Below are 8 films with (001) faces with their electron affinity, ionisation energy and minimum direct gap. Each value was computed in VASP at the PBEsol level. The input structures had been relaxed with PBE first.

| crystal | crystal structure | film | electron affinity (eV) | ionisation energy (eV) | minimum direct gap (eV) |
|---|---|---|---|---|---|
| MgF2(001) | Pa-3 | 5.0 Å | 2.68 | 8.316 | 5.638 |
| BiF3(001) | Pnma | 7.6 Å | 3.37 | 7.732 | 4.372 |
| KBr(001) | rock salt | 16.8 Å | 1.64 | 5.730 | 4.092 |
| TiO2(001) | – | 7 Å, O at the surface | 4.80 | 6.300 | 1.830 |
| NaBiO2(001) | C2/c | 7.2 Å | 3.15 | 4.433 | 1.285 |
| PbS(001) | rock salt | 9.0 Å | 3.64 | 4.581 | 0.942 |
| Si(001) | Cmcm | 12.8 Å, H-capped | 3.93 | 4.412 | 0.536 |
| Si3Ge(001) | P2/m | 20.3 Å, H-capped | 3.84 | 4.324 | 0.482 |

The minimum direct gap spans from 0.482 eV for Si3Ge(001) to 5.638 eV for MgF2(001). A larger minimum direct gap usually goes with a higher ionisation energy in this table. KBr(001) goes against this. Its minimum direct gap is larger than that of TiO2(001) (4.092 eV against 1.830 eV). Yet its ionisation energy is lower (5.730 eV against 6.300 eV).